**Crystals that contain oxygen: band gaps**

Ran 13 crystals that contain oxygen in CP2K 2026.2 with PBE. The table lists the resulting band gaps. Not computed: mean atomic mass. It is fixed by the formula.

```
crystal               structure  mean atomic mass (u)  band gap (eV)
InAg2AuO2                P2_1/m                  93.3           0.00
MgSn2O3                  P2_1/m                  51.6           0.96
Ba2FeMoO6                 Fm-3m                  52.2           0.00
V2Tl4O7                   P-3m1                  79.3           2.54
LaCoO3         cubic perovskite                  49.2           0.00
Ba4ZrHf2SnO12            I4/mmm                  65.4           3.75
ScBiO3         cubic perovskite                  60.4           0.53
NaLiGe4O6                 P-3m1                  34.7           0.00
NaTiO2                     R-3m                  25.7           0.00
Ba3W2O8                    R-3m                  69.8           0.00
Fe2PbO4                    Ama2                  54.7           0.28
Ba3Nb2O8                   R-3m                  55.8           4.52
SrZr2SnO6                P4/mmm                  48.5           2.78
```

The 3 crystals that contain tin average 2.50 eV in band gap. The others average 0.79 eV. Band gap and mean atomic mass do not follow each other here in any clear way. A calculation like this does not prove a crystal can be made. Some entries here are paper crystals only.